Computed values for films with (110) faces: mean nearest-neighbour distance and work function

The following table gathers 14 films with (110) faces. For each of them, the mean nearest-neighbour distance and work function were obtained by calculation with PBEsol in the unnamed code.

```
crystal             crystal structure                     film  mean nearest-neighbour distance (Å)  work function (eV)
AlCoAg(110)                      I4mm                   10.2 Å                               2.4500                 4.7
MgNbPt2(110)                   P4/mmm                    6.1 Å                               2.7422                 4.4
Ti2N(110)                      rutile                   10.4 Å                               2.0315                 3.6
Ti10Ta5Bi3Sb2(110)                  –  12 Å, Sb at the surface                               2.7788                 4.3
MnAl2Co(110)                   P4/mmm                    7.9 Å                               2.4366                 4.8
Li(110)                           fcc                    7.6 Å                               3.0311                 3.0
Ti2Ta3C5(110)                       –   8 Å, Ti at the surface                               2.1050                 3.7
YPt2Ge2(110)                   P4/nmm                    6.3 Å                               2.5709                 4.3
NiAsO4(110)                    I4_1md                   13.2 Å                               1.8190                 7.0
ThSi2(110)                   I4_1/amd                    7.2 Å                               2.6062                 3.8
MnFeNiPt(110)                    P4mm                    7.6 Å                               2.4645                 4.7
Al2CoCu(110)                   P4/mmm                    6.1 Å                               2.4483                 4.8
TiNbC2(110)                    P4/mmm                    8.8 Å                               2.1170                 3.9
Al2RhOs(110)                  Heusler                    8.4 Å                               2.5485                 4.9
```

One looks in vain here for a clear link between the mean nearest-neighbour distance and the work function. The mean nearest-neighbour distance spans a range from 1.8190 Å for NiAsO4(110) up to 3.0311 Å for Li(110).